Calculated values of Poisson's ratio, density and mean nearest-neighbour distance for 9 crystals that contain germanium are collected in the table. The calculations used PET-OMAD-S in UPET 0.3.1. The mean atomic mass needs no calculation of the crystal, since the formula fixes it.

| crystal | structure | mean atomic mass (u) | Poisson's ratio | density (g/cm³) | mean nearest-neighbour distance (Å) |
|---|---|---|---|---|---|
| SiGeSnPb5 | P222 | 157 | 0.34 | 7.433 | 2.7799 |
| ZnCu2GeSe4 | I-42m | 73 | 0.33 | 5.641 | 2.3855 |
| Ge2SnPb2C | I-4m2 | 115 | 0.32 | 7.393 | 2.5064 |
| PdRuGe2 | Pmc2_1 | 88 | 0.30 | 9.743 | 2.4630 |
| Li2AgGe | F-43m | 49 | 0.29 | 5.473 | 2.6755 |
| Zr4AlGe | P-6m2 | 77 | 0.28 | 6.632 | 2.8152 |
| Mo6SiGe | Pm-3 | 85 | 0.27 | 9.649 | 2.5012 |
| Si4Ge3SnC2 | Cm | 47 | 0.25 | 4.530 | 2.0792 |
| SiGeSe2S2 | P1 | 54 | 0.23 | 3.661 | 2.2048 |

The Poisson's ratio and the mean atomic mass tend to rise together: a crystal whose Poisson's ratio is higher usually has a higher mean atomic mass. Against the trend, the mean atomic mass of ZnCu2GeSe4 (73 u) is lower than that of PdRuGe2 (88 u), even though the Poisson's ratio of ZnCu2GeSe4 is higher, 0.33 against 0.30. On average, the Poisson's ratio is 0.27 for the 4 crystals that contain silicon and 0.30 for the others.

Caution: some of these crystals exist only on paper, and calculations like these cannot tell whether all of them can be made.